**Calculated elastic constant C11, volume per atom, bulk modulus and maximum zone-centre phonon frequency without LO shift for crystals of space group I-42d**

This table collects calculated elastic constant C11, volume per atom, bulk modulus and maximum zone-centre phonon frequency without LO shift for 9 crystals of space group I-42d. The calculations used MACE-MPA-0 and were carried out in MACE.

| crystal | C11 (GPa) | volume per atom (Å³) | bulk modulus (GPa) | max. phonon at Γ, no LO shift (cm⁻¹) |
|---|---|---|---|---|
| GaAgSe2 | 63.9 | 25.846 | 46 | 215 |
| CuSnAs2 | 77.2 | 24.821 | 60 | 228 |
| LiGaSe2 | 44.0 | 24.188 | 31 | 328 |
| LiGaS2 | 68.1 | 20.584 | 46 | 358 |
| Al2TeC | 137.1 | 18.756 | 83 | 546 |
| WSiC2 | 287.6 | 11.682 | 193 | 565 |
| BePbN2 | 230.7 | 12.004 | 156 | 595 |
| BeCuO2 | 220.6 | 8.986 | 150 | 647 |
| B2CS | 321.2 | 9.248 | 202 | 716 |

B2CS shows the highest bulk modulus in the table (202 GPa). The lowest bulk modulus belongs to LiGaSe2 (31 GPa). In general, a higher bulk modulus goes with a higher elastic constant C11 in this table. The 3 crystals that contain gallium have a mean bulk modulus of 41 GPa, against 141 GPa for the others.